Films that contain indium: ionisation energy, minimum direct gap and electron affinity

Below are the ionisation energy, minimum direct gap and electron affinity of 12 films that contain indium. All values come from HSE06@PBE calculations run in GPAW. The crystal structures were relaxed beforehand with r2SCAN.

| crystal | crystal structure | film | ionisation energy (eV) | minimum direct gap (eV) | electron affinity (eV) |
|---|---|---|---|---|---|
| AlInO3(11-20) | R3m | 8.1 Å | 7.70 | 3.15 | 4.552 |
| InAgS2(110) | I-42d | 8.4 Å | 6.66 | 2.25 | 4.410 |
| Al2InP3(100) | Imm2 | 4.0 Å | 6.33 | 3.07 | 3.362 |
| AlGa2InP4(010) | Cm | 3.9 Å | 6.22 | 2.88 | 3.458 |
| InAlN2(100) | Pna2_1 | 8.6 Å | 6.10 | 2.19 | 4.027 |
| AlInAs2(100) | Pmn2_1 | 4.2 Å | 5.82 | 2.35 | 3.472 |
| GaIn3P4(010) | Cm | 8.1 Å | 5.79 | 2.25 | 3.544 |
| In4AsP3(010) | Cm | 8.4 Å | 5.67 | 1.97 | 3.703 |
| Ga2InP3(10-10) | P6_3mc | 6.8 Å | 5.54 | 1.98 | 3.565 |
| AlIn2As2P(010) | Imm2 | 6.2 Å | 5.42 | 1.60 | 4.244 |
| InI(010) | Cmcm | 6.2 Å | 5.19 | 2.77 | 2.460 |
| Al2GaInSb2P2(010) | Cm | 8.3 Å | 4.98 | 1.65 | 3.498 |

Across the table, the minimum direct gap tends to be larger in crystals whose ionisation energy is higher. InAlN2(100) and InI(010) go against this tendency. The ionisation energy of InAlN2(100) is higher (6.10 eV against 5.19 eV), yet its minimum direct gap is smaller: 2.19 eV against 2.77 eV. The same holds for InAgS2(110) and AlGa2InP4(010): although the ionisation energy of InAgS2(110) is higher, at 6.66 eV against 6.22 eV for AlGa2InP4(010), the minimum direct gap of InAgS2(110) is smaller, at 2.25 eV against 2.88 eV. The largest minimum direct gap in the table belongs to AlInO3(11-20), at 3.15 eV, and the smallest to AlIn2As2P(010), at 1.60 eV. Splitting the table gives a mean minimum direct gap of 1.97 eV for the 3 crystals that contain arsenic and 2.47 eV for all others.